Calculations with PBE in GPAW 26.7.0 give the defect formation energy, maximum shift of a host atom and outward shift of the neighbours of 19 point defects in crystals that contain indium, collected in the table below.

```json
[
  {"crystal": "GaInBiAs", "crystal structure": "R3m", "defect": "As-on-Bi antisite, cell of 28 atoms", "defect formation energy (eV)": -0.50, "max. shift of a host atom (Å)": 0.20, "mean outward shift of neighbours (Å)": -0.193},
  {"crystal": "In2AsP", "crystal structure": "R3m", "defect": "As-on-P antisite, cell of 28 atoms", "defect formation energy (eV)": 0.00, "max. shift of a host atom (Å)": 0.07, "mean outward shift of neighbours (Å)": 0.066},
  {"crystal": "InPd", "crystal structure": "P4/mmm", "defect": "In vacancy, +1% biaxial strain in the (001) plane, cell of 31 atoms", "defect formation energy (eV)": 1.21, "max. shift of a host atom (Å)": 0.17, "mean outward shift of neighbours (Å)": 0.088},
  {"crystal": "In8As7P", "crystal structure": "R3", "defect": "As-on-In antisite (site 1 of 4), cell of 32 atoms", "defect formation energy (eV)": 0.95, "max. shift of a host atom (Å)": 0.35, "mean outward shift of neighbours (Å)": -0.095},
  {"crystal": "YAl2InN4", "crystal structure": "P-42m", "defect": "Y vacancy, cell of 31 atoms", "defect formation energy (eV)": 7.85, "max. shift of a host atom (Å)": 0.14, "mean outward shift of neighbours (Å)": 0.086},
  {"crystal": "Nb2InC", "crystal structure": "P6_3/mmc", "defect": "Nb-on-In antisite, cell of 32 atoms", "defect formation energy (eV)": 0.67, "max. shift of a host atom (Å)": 0.02, "mean outward shift of neighbours (Å)": -0.010},
  {"crystal": "In5CuO8", "crystal structure": "F-43m", "defect": "O vacancy (next to 4 In), cell of 27 atoms", "defect formation energy (eV)": 3.60, "max. shift of a host atom (Å)": 0.28, "mean outward shift of neighbours (Å)": -0.037},
  {"crystal": "Sc4AlInN6", "crystal structure": "Cmmm", "defect": "N vacancy (site 1 of 4), cell of 23 atoms", "defect formation energy (eV)": 1.77, "max. shift of a host atom (Å)": 0.28, "mean outward shift of neighbours (Å)": 0.041},
  {"crystal": "AlIn3As4", "crystal structure": "Pmm2", "defect": "As vacancy (next to 1 Al and 3 In), cell of 31 atoms", "defect formation energy (eV)": 2.75, "max. shift of a host atom (Å)": 0.50, "mean outward shift of neighbours (Å)": -0.205},
  {"crystal": "AlInO3", "crystal structure": "P6_3/mmc", "defect": "O vacancy (4-fold site), cell of 29 atoms", "defect formation energy (eV)": 4.46, "max. shift of a host atom (Å)": 0.20, "mean outward shift of neighbours (Å)": 0.197},
  {"crystal": "GaInSb2", "crystal structure": "R3m", "defect": "Ga vacancy, cell of 27 atoms", "defect formation energy (eV)": 2.34, "max. shift of a host atom (Å)": 0.71, "mean outward shift of neighbours (Å)": -0.289},
  {"crystal": "GaInS2", "crystal structure": "–", "defect": "S vacancy (next to 3 Ga), sheet, cell of 35 atoms", "defect formation energy (eV)": 2.98, "max. shift of a host atom (Å)": 0.22, "mean outward shift of neighbours (Å)": -0.191},
  {"crystal": "AlGaInAs3", "crystal structure": "Imm2", "defect": "In-on-Ga antisite, cell of 30 atoms", "defect formation energy (eV)": 0.20, "max. shift of a host atom (Å)": 0.14, "mean outward shift of neighbours (Å)": 0.130},
  {"crystal": "AlGaIn2As4", "crystal structure": "Pmm2", "defect": "Al vacancy, cell of 31 atoms", "defect formation energy (eV)": 3.65, "max. shift of a host atom (Å)": 0.23, "mean outward shift of neighbours (Å)": -0.208},
  {"crystal": "GaInCu2S4", "crystal structure": "I-4", "defect": "Ga-on-In antisite, cell of 32 atoms", "defect formation energy (eV)": -0.27, "max. shift of a host atom (Å)": 0.14, "mean outward shift of neighbours (Å)": -0.136},
  {"crystal": "InCuSeS", "crystal structure": "R3m", "defect": "S vacancy, cell of 27 atoms", "defect formation energy (eV)": 0.95, "max. shift of a host atom (Å)": 1.14, "mean outward shift of neighbours (Å)": 0.221},
  {"crystal": "LiInTe2", "crystal structure": "I-42d", "defect": "In vacancy, cell of 31 atoms", "defect formation energy (eV)": 3.78, "max. shift of a host atom (Å)": 0.14, "mean outward shift of neighbours (Å)": -0.126},
  {"crystal": "AlIn3AsP3", "crystal structure": "Pm", "defect": "P-on-As antisite, cell of 32 atoms", "defect formation energy (eV)": -0.08, "max. shift of a host atom (Å)": 0.07, "mean outward shift of neighbours (Å)": -0.066},
  {"crystal": "AlIn3O6", "crystal structure": "R3", "defect": "Al-on-In antisite (site 2 of 3), cell of 40 atoms", "defect formation energy (eV)": -2.91, "max. shift of a host atom (Å)": 0.23, "mean outward shift of neighbours (Å)": -0.171}
]
```

Looking at defect formation energy alone, the Y vacancy in YAl2InN4 leads with 7.85 eV, and the Al-on-In antisite in AlIn3O6 trails with -2.91 eV. Set side by side, the maximum shifts of a host atom and defect formation energies in the table do not follow each other in any obvious way. The defects are taken as neutral, with energies for atoms exchanged with the pure elements.